### Crystals that contain carbon: density, mean nearest-neighbour distance and formation energy

The table lists the density, mean nearest-neighbour distance and formation energy of 19 crystals that contain carbon, calculated with SevenNet-l3i5 in SevenNet 0.13.0. The mean atomic mass is not a calculated result. It follows from the formula.

| crystal | structure | mean atomic mass (u) | density (g/cm³) | mean nearest-neighbour distance (Å) | formation energy (eV/atom) |
|---|---|---|---|---|---|
| Si5C3 | Pm | 22 | 2.80 | 1.83 | 0.186 |
| NbSiC2 | P6_3mc | 36 | 4.87 | 1.95 | 0.048 |
| SiSnC2 | P6_3mc | 43 | 5.36 | 1.97 | 0.413 |
| Nb2Al3C4 | P6_3/mmc | 35 | 5.09 | 2.06 | -0.322 |
| TiCrC2 | R-3m | 31 | 5.56 | 2.08 | -0.410 |
| MgAl2C2 | P-3m1 | 20 | 2.93 | 2.11 | -0.128 |
| ZnCr4GeC2 | P-6m2 | 46 | 6.91 | 2.14 | -0.177 |
| Nb2GeC | P3m1 | 68 | 6.55 | 2.14 | 0.019 |
| VW3CN3 | P3m1 | 82 | 13.48 | 2.15 | -0.319 |
| Sc2CO | P-6m2 | 29 | 3.46 | 2.19 | -1.798 |
| Nb2W3C2N3 | Pm | 80 | 12.42 | 2.20 | -0.438 |
| ZrTaC2 | P4/mmm | 74 | 10.17 | 2.28 | -0.745 |
| Al2Mo4CN | P-3m1 | 58 | 7.26 | 2.29 | -0.258 |
| Zr3Mo3Si2C4 | P-3m1 | 55 | 6.84 | 2.29 | -0.477 |
| Zr2CO | R-3m | 53 | 6.77 | 2.32 | -1.766 |
| LuYIr6B3C | P-6m2 | 122 | 15.06 | 2.36 | -0.480 |
| Ge3Sn4C | P-43m | 88 | 5.70 | 2.46 | 0.334 |
| K2Pb2CS | P3m1 | 89 | 5.26 | 2.76 | 0.146 |
| Ca4CI4 | I4/mmm | 76 | 4.21 | 2.94 | -1.021 |

The largest mean nearest-neighbour distance belongs to Ca4CI4, at 2.94 Å, and the smallest mean nearest-neighbour distance to Si5C3, at 1.83 Å. As a tendency, the mean nearest-neighbour distance is larger where the mean atomic mass is higher.

An exception: VW3CN3 has a higher mean atomic mass than Zr2CO (82 u against 53 u), and still its mean nearest-neighbour distance of 2.15 Å is smaller than that of Zr2CO, 2.32 Å. Compare NbSiC2 with MgAl2C2 as well. The mean atomic mass of NbSiC2 is higher (36 u versus 20 u), while its mean nearest-neighbour distance is smaller (1.95 Å versus 2.11 Å), which is another exception.